# Defect formation energy and outward shift of the neighbours for a set of indium vacancies

We calculated the defect formation energy and outward shift of the neighbours of 12 indium vacancies with SevenNet-0, using SevenNet. The results are given in the table.

| crystal | crystal structure | defect | defect formation energy (eV) | mean outward shift of neighbours (Å) |
|---|---|---|---|---|
| InBP2 | R3m | In vacancy, cell of 27 atoms | -2.72 | -0.382 |
| Al3In | I4/mmm | In vacancy, cell of 35 atoms | -0.20 | -0.166 |
| In | fcc | In vacancy, cell of 26 atoms | 0.13 | -0.040 |
| AlGaInSb3 | Cm | In vacancy (site 2 of 2), cell of 23 atoms | 1.12 | -0.290 |
| InSb | zinc blende | In vacancy, cell of 31 atoms | 1.18 | -0.335 |
| GaInSb2 | R3m | In vacancy, cell of 27 atoms | 1.19 | -0.366 |
| Sc3GaIn3N7 | R3m | In vacancy (site 1 of 3), cell of 41 atoms | 1.24 | 0.166 |
| In2AsP | R3m | In vacancy (next to 1 As and 3 P), cell of 27 atoms | 2.13 | -0.279 |
| Al3InN4 | Pm-3m | In vacancy, cell of 31 atoms | 2.62 | -0.041 |
| Al3GaIn2N6 | P3m1 | In vacancy (site 2 of 2), cell of 35 atoms | 5.28 | 0.004 |
| ScIn3O6 | R3 | In vacancy (site 3 of 3), cell of 29 atoms | 7.78 | 0.229 |
| InBO3 | R-3c | In vacancy, cell of 39 atoms | 8.87 | 0.130 |

The outward shift of the neighbours and the defect formation energy tend to rise together. Compare the In vacancy in Al3In and the In vacancy in GaInSb2. The outward shift of the neighbours is -0.166 Å for the In vacancy in Al3In and -0.366 Å for the In vacancy in GaInSb2. The defect formation energy of the In vacancy in Al3In, -0.20 eV, is nevertheless lower than that of the In vacancy in GaInSb2, 1.19 eV. The In vacancy in In and the In vacancy in In2AsP likewise depart from the trend. Of the two, the In vacancy in In has the larger outward shift of the neighbours (-0.040 Å and -0.279 Å). The defect formation energy of the In vacancy in In (0.13 eV) is nonetheless lower than that of the In vacancy in In2AsP (2.13 eV). The highest defect formation energy in the table is that of the In vacancy in InBO3, 8.87 eV. The lowest is that of the In vacancy in InBP2, -2.72 eV.